## Crystals that contain tantalum and their calculated Fermi velocity and density of states near the Fermi level

The table below lists the Fermi velocity and density of states near the Fermi level of 9 crystals that contain tantalum, calculated with PBEsol in CP2K 2026.2. Structural relaxation had been carried out beforehand using r2SCAN. Unlike the other columns, the mean atomic mass is determined by the formula alone and is not a result of the calculations.

```
crystal           mean Fermi velocity (×10⁵ m/s)  mean atomic mass (u)  DOS within 0.2 eV of the Fermi level (states/eV per atom)
Ta2SiGe (Pmmm)                             7.650                 115.7                                                       0.42
HfTaC2 (R-3m)                              7.544                  95.9                                                       0.28
TiTaC2 (P4/mmm)                            6.882                  63.2                                                       0.30
Ta2GeC (Immm)                              5.043                 111.6                                                       0.27
TiTaIrMo (F-43m)                           4.823                 129.2                                                       0.29
TaRu (Cmmm)                                4.548                 141.0                                                       0.85
TaMoSi2 (R-3m)                             3.767                  83.3                                                       0.89
TaVSi2 (R-3m)                              3.601                  72.0                                                       0.77
TaCo (WC type)                             2.486                 119.9                                                       1.88
```

The Fermi velocity tends to be lower where the density of states near the Fermi level is higher, although the trend is not strict. One departure from the trend involves Ta2SiGe and Ta2GeC: Ta2SiGe has the higher density of states near the Fermi level of the two (0.42 states/eV per atom versus 0.27 states/eV per atom) but the higher Fermi velocity (7.650 ×10⁵ m/s versus 5.043 ×10⁵ m/s).